For 10 crystals with the zinc-blende structure, the Fermi velocity, density of states near the Fermi level and volume per atom were computed with VASP using PBEsol. The values are collected in the table below.

\begin{tabular}{lrrr}
\hline
crystal & mean Fermi velocity (×10⁵ m/s) & DOS within 0.2 eV of the Fermi level (states/eV per atom) & volume per atom (Å³) \\
\hline
FeO & 1.64 & 0.928 & 11.7 \\
GdO & 1.68 & 1.265 & 18.7 \\
FeSi & 1.98 & 1.529 & 16.6 \\
PdO & 3.00 & 1.632 & 13.8 \\
InTe & 4.03 & 0.839 & 41.5 \\
GaSe & 4.03 & 0.805 & 27.9 \\
BiAs & 6.06 & 0.467 & 36.0 \\
NiSb & 7.02 & 0.805 & 22.2 \\
PdTe & 7.51 & 0.790 & 26.3 \\
AlIn & 7.90 & 0.747 & 30.4 \\
\hline
\end{tabular}

- Within this set, InTe shows the largest volume per atom and FeO the smallest.
- Where the volume per atom is larger, the density of states near the Fermi level is usually lower.
- The tendency is not without exceptions. Thus InTe has a larger volume per atom than PdTe (41.5 Å³ against 26.3 Å³), yet its density of states near the Fermi level is higher: 0.839 states/eV per atom compared with 0.790 states/eV per atom.
- Splitting the table, one finds a mean volume per atom of 14.7 Å³ among the 3 crystals that contain oxygen and of 28.7 Å³ among the others.